**Results for crystals of space group Amm2 that contain oxygen: volume per atom and density of states near the Fermi level**

For 8 crystals of space group Amm2 that contain oxygen, the table shows volume per atom and density of states near the Fermi level. These are results of PBE calculations run in SIESTA.

| crystal | volume per atom (Å³) | DOS within 0.2 eV of the Fermi level (states/eV per atom) |
|---|---|---|
| LiCuO4 | 9.7 | 0.7 |
| NiAgO4 | 10.7 | 0.6 |
| MoSiO5 | 11.6 | 0.2 |
| Ba2TiRuO6 | 13.1 | 0.4 |
| TiWO5 | 13.2 | 0.1 |
| IrMoO5 | 13.3 | 0.3 |
| BaCaCu2O4 | 15.1 | 0.2 |
| ZrHfS3O | 19.8 | 0.0 |

Of the crystals listed, LiCuO4 has the highest density of states near the Fermi level (0.7 states/eV per atom). The lowest belongs to ZrHfS3O (0.0 states/eV per atom). As a rule, though with exceptions, a crystal with a larger volume per atom here has a lower density of states near the Fermi level. One exception: IrMoO5 has a larger volume per atom than MoSiO5, 13.3 Å³ against 11.6 Å³, but a higher density of states near the Fermi level, 0.3 states/eV per atom against 0.2 states/eV per atom. The volume per atom hardly differs between Ba2TiRuO6 and TiWO5, 13.1 Å³ and 13.2 Å³. Their density of states near the Fermi level does: 0.4 states/eV per atom and 0.1 states/eV per atom.